The table below lists the density and lattice parameter a of 8 crystals of space group C2/m, all calculated with HSE06+D3(BJ) in the unnamed plane-wave code.

```
crystal   density (g/cm³)   a (Å)
GaSe                 5.24  16.186
GaS                  4.04  15.654
Nb2O5                4.61  12.793
Ga2Se2S3             4.33  11.939
Ga2S5                3.50  11.708
Ga2SeS4              3.92  11.693
TeH4C9N2             2.57  11.248
H4C9N2O              1.66  10.447
```

Crystals with a larger lattice parameter a tend to have a higher density as well, though this is not a strict rule. An example that breaks the trend is GaS, which has a larger lattice parameter a than Nb2O5 (15.654 Å and 12.793 Å) but a density that is lower (4.04 g/cm³ and 4.61 g/cm³). If we split the table into the 5 crystals that contain gallium and the rest, the mean density comes out at 4.21 g/cm³ and 2.95 g/cm³ respectively.